Listed are 9 crystals of three elements with their formation energy and net spin moment per atom, each calculated with PBE in VASP.

| crystal | formation energy (eV/atom) | net moment per atom (μB) |
|---|---|---|
| ScCrC2 (Cmcm) | −0.35 | 0.000 |
| Ca2Cr15Ga2 (R-3m) | 0.35 | 0.000 |
| YNi4As2 (P4_2/mnm) | −0.63 | 0.000 |
| Co6W7B8 (P6/m) | −0.31 | 0.000 |
| NiAg2Pd (Pmmm) | 0.13 | 0.112 |
| VFe2Si2 (Pbcm) | −0.45 | 0.530 |
| Zr5Mn5Si6 (P31m) | −0.49 | 0.536 |
| CaMgMn (Pnma) | 0.30 | 1.270 |
| Mn5FeAs4 (Cmc2_1) | −0.14 | 1.540 |

No evident pattern links the formation energy to the net spin moment per atom among these crystals. The mean net spin moment per atom is 1.115 μB for the 3 crystals that contain manganese and 0.107 μB for all others.